### Crystals of four elements: volume per atom, density and formation energy

Below are volume per atom, density and formation energy of 11 crystals of four elements, all computed with PBEsol in CP2K.

| crystal | volume per atom (Å³) | density (g/cm³) | formation energy (eV/atom) |
|---|---|---|---|
| LaScAl2O6 (Imm2) | 10.3 | 5.365 | -3.274 |
| ScAl2InO6 (R3) | 10.4 | 4.948 | -2.790 |
| ZrTi2Pb3O9 (Pm) | 13.3 | 7.926 | -2.446 |
| SrCaZr2O6 (Imm2) | 13.5 | 4.980 | -3.375 |
| TiSnPb2O6 (P4mm) | 13.6 | 8.262 | -1.882 |
| Ti2NbVSi8 (C222) | 13.7 | 4.692 | -0.652 |
| Pt2Ru2Si3Ge (Pm) | 14.5 | 10.741 | -0.608 |
| Si2SnPbC2 (Imm2) | 18.3 | 6.143 | 0.295 |
| ScInGeO (R-3m) | 18.6 | 5.547 | -1.068 |
| GeBiSbTe4 (I-4m2) | 32.9 | 6.585 | -0.010 |
| K4CdAsP (R3m) | 36.9 | 2.406 | -0.367 |

The formation energy is highest for Si2SnPbC2, at 0.295 eV/atom, and lowest for SrCaZr2O6, at -3.375 eV/atom. As formation energy rises, volume per atom mostly rises too. Against this tendency, the formation energy of ScAl2InO6 exceeds that of SrCaZr2O6 (-2.790 eV/atom against -3.375 eV/atom), while its volume per atom is smaller: 10.4 Å³ against 13.5 Å³. Pt2Ru2Si3Ge and ScInGeO are another exception. Pt2Ru2Si3Ge has the higher formation energy (-0.608 eV/atom against -1.068 eV/atom), yet its volume per atom is smaller than that of ScInGeO (14.5 Å³ against 18.6 Å³). The 6 entries that contain oxygen average -2.473 eV/atom in formation energy, against -0.268 eV/atom for all other entries.